### Results for crystals of space group P-6m2: volume per atom, formation energy and density

This table holds calculated volume per atom, formation energy and density for 12 crystals of space group P-6m2, obtained with rev-vdW-DF2 in Quantum ESPRESSO 7.5. The mean atomic mass came from the formula, not from the calculations.

| crystal | volume per atom (Å³) | formation energy (eV/atom) | density (g/cm³) | mean atomic mass (u) |
|---|---|---|---|---|
| WBiI | 25.45 | 0.58 | 11.302 | 173.24 |
| TaNbW2Te8 | 26.34 | −0.18 | 8.734 | 138.53 |
| WTeSe | 23.03 | −0.25 | 9.385 | 130.14 |
| CaZnGeBi2 | 30.48 | −0.13 | 6.495 | 119.21 |
| NbMo3Te8 | 25.92 | −0.27 | 7.483 | 116.80 |
| TaNbW2Se8 | 21.36 | −0.69 | 8.250 | 106.11 |
| NbAlW | 16.67 | 0.16 | 10.084 | 101.24 |
| ReW2MoS8 | 17.85 | −0.84 | 7.025 | 75.53 |
| TaNbW2S8 | 18.66 | −1.07 | 6.661 | 74.83 |
| YTaP2Cl2 | 20.55 | −0.42 | 5.423 | 67.12 |
| ZrMoS4 | 19.97 | −1.19 | 4.372 | 52.57 |
| ZrSiC2 | 15.48 | 0.77 | 3.845 | 35.83 |

A higher mean atomic mass tended to go with a larger volume per atom. A counterexample was WBiI compared with CaZnGeBi2. Its mean atomic mass of 173.24 u exceeded the 119.21 u of CaZnGeBi2, but its volume per atom of 25.45 Å³ was smaller than the 30.48 Å³ of CaZnGeBi2. In the series TaNbW2S8 18.66 Å³, TaNbW2Se8 21.36 Å³, TaNbW2Te8 26.34 Å³, where one element moved down its group, the volume per atom rose at each step.